# Computed band gaps for crystals that contain oxygen

Below are band gaps of 11 crystals that contain oxygen, calculated with PBEsol+D3 using GPAW. The structures were relaxed with r2SCAN beforehand. The mean atomic mass is not a computed result, it follows from the formula.

```
crystal	mean atomic mass (u)	band gap (eV)
MgSiO3 (R-3)	20.1	6.0
Al2SiO5 (Pnnm)	20.3	5.0
MgO (rock salt)	20.2	4.8
KAlSiO4 (P31c)	22.6	4.6
RbZn2BCl2O3 (R32)	38.4	3.8
ZnSiO3 (R3c)	28.3	3.7
GeO2 (P3_121)	34.9	3.5
Al2GaInO6 (R3)	33.5	3.2
BaSrTe4O12 (Amm2)	51.5	2.0
In2O3 (C2/m)	55.5	0.9
CdO (P4_2/mnm)	64.2	0.0
```

Crystals with a larger band gap mostly have a lower mean atomic mass. An exception: RbZn2BCl2O3 has a larger band gap than Al2GaInO6 (3.8 eV, 3.2 eV), and still its mean atomic mass is higher (38.4 u, 33.5 u). The band gap averages 4.8 eV over the 4 crystals that contain silicon and 2.6 eV over the rest. PBEsol+D3 usually underestimates band gaps compared with measurement. Calculations like these don't show whether all of these crystals can be made, and some exist only on paper.